For 11 crystals that contain hafnium, we calculated the formation energy, density and mean nearest-neighbour distance using SevenNet-l3i5 as implemented in SevenNet 0.13.0, and the results are collected here. The mean atomic mass is set by the formula, not by the calculations.

```
crystal      structure  mean atomic mass (u)  formation energy (eV/atom)  density (g/cm³)  mean nearest-neighbour distance (Å)
Zr2HfSiO8         P2/m                    43                      −3.077             6.05                               1.9734
HfCd4SnO8         P2/m                    62                      −1.699             7.79                               2.1557
Ca3Zr2HfO9        Cmmm                    42                      −3.137             4.86                               2.1586
Ba3HfTi2O9      P4/mmm                    55                      −3.172             6.68                               2.1888
HfPbO3            Imma                    87                      −2.571            10.17                               2.2046
NaLaHf2O6        Fm-3m                    61                      −3.184             7.36                               2.2245
Ba3ZrHfSnO9       Amm2                    63                      −2.944             6.99                               2.2681
Hf2CN             P2/m                    96                      −1.460            13.09                               2.2828
HfTi6TaSi8        Pmm2                    54                      −0.493             5.92                               2.6166
HfS2          fluorite                    81                      −1.305             6.66                               2.6987
Hf3Zn             Pmm2                   150                      −0.032            12.15                               3.0078
```

Crystals with a higher mean atomic mass tend to have a higher density as well. Compare HfS2 and NaLaHf2O6: the mean atomic mass is higher for HfS2 (81 u against 61 u), while the density of HfS2 is lower (6.66 g/cm³ against 7.36 g/cm³). What makes HfS2 less dense than NaLaHf2O6, even with heavier atoms, is the volume per atom, 20.2 Å³ compared with 13.9 Å³. For the 3 crystals that contain zirconium, the density averages 5.97 g/cm³. The other crystals average 8.73 g/cm³. At the two ends of the density range sit Hf2CN, with 13.09 g/cm³, and Ca3Zr2HfO9, with 4.86 g/cm³.